**Films that contain selenium: electron affinity, ionisation energy, surface energy and minimum direct gap**

We calculated the electron affinity, ionisation energy, surface energy and minimum direct gap of 11 films that contain selenium. The method was PBEsol, and the program was GPAW.

```
crystal          crystal structure    film  electron affinity (eV)  ionisation energy (eV)  surface energy (J/m²)  minimum direct gap (eV)
CdCu2GeSe4(100)              I-42m  14.3 Å                    4.98                     5.6                   0.69                    0.649
Cu4SeO(110)                  P-43m  13.2 Å                    4.77                     5.1                   0.07                    0.432
HgSe(10-10)                 P3_121  13.5 Å                    4.74                     5.6                   0.35                    0.979
Cd3SeS2(010)                  Imm2  12.6 Å                    4.54                     5.8                   0.43                    1.232
CdSe(10-10)               wurtzite   7.5 Å                    4.39                     5.7                   0.30                    1.304
MgCdSe2(110)                 I-42d  12.7 Å                    4.17                     6.0                   0.42                    1.864
ZnCdSeS(11-20)                 R3m  10.0 Å                    4.16                     5.7                   0.30                    1.560
PdTeSe(11-20)                 P3m1   3.9 Å                    4.12                     4.3                   0.57                    0.480
GeSnSeS(110)                Pmc2_1  14.6 Å                    4.10                     4.8                   0.32                    0.938
MgSe(10-10)               wurtzite   7.3 Å                    3.60                     6.3                   0.45                    2.732
BeCdSeS(11-20)                 R3m   3.9 Å                    3.50                     6.3                   0.33                    2.788
```

For these crystals, the surface energy and the ionisation energy do not seem to be related. The surface energy ranges from 0.07 J/m² for Cu4SeO(110) to 0.69 J/m² for CdCu2GeSe4(100).